Data set: density of states near the Fermi level, degree of spin polarisation near the Fermi level and mean nearest-neighbour distance of crystals of space group P4/mmm

The data set covers 6 crystals of space group P4/mmm. Their density of states near the Fermi level, degree of spin polarisation near the Fermi level and mean nearest-neighbour distance are computed values, from PBEsol calculations run in the unnamed plane-wave code. Mean atomic masses are included for reference and are derived from the formulae, not from the calculations.

```
crystal,DOS within 0.2 eV of the Fermi level (states/eV per atom),degree of spin polarisation (%),mean nearest-neighbour distance (Å),mean atomic mass (u)
Al2CoIr,0.3,20,2.498,76
Fe2CoNi,1.2,75,2.464,57
Fe5Co4Pd,0.7,63,2.441,62
MnFe3,1.0,42,2.406,56
AlFeBi2O6,0.3,58,2.036,60
LiTiCo6C2,0.6,45,1.987,43
```

At 2.498 Å, the mean nearest-neighbour distance of Al2CoIr is the largest in the table, whereas that of LiTiCo6C2, at 1.987 Å, is the smallest. On the whole, mean atomic mass and mean nearest-neighbour distance rise together: where the mean atomic mass is higher, the mean nearest-neighbour distance tends to be larger as well. Fe5Co4Pd and Fe2CoNi go against this tendency. The mean atomic mass of Fe5Co4Pd is higher (62 u compared with 57 u), but its mean nearest-neighbour distance, at 2.441 Å, is smaller than the 2.464 Å of Fe2CoNi.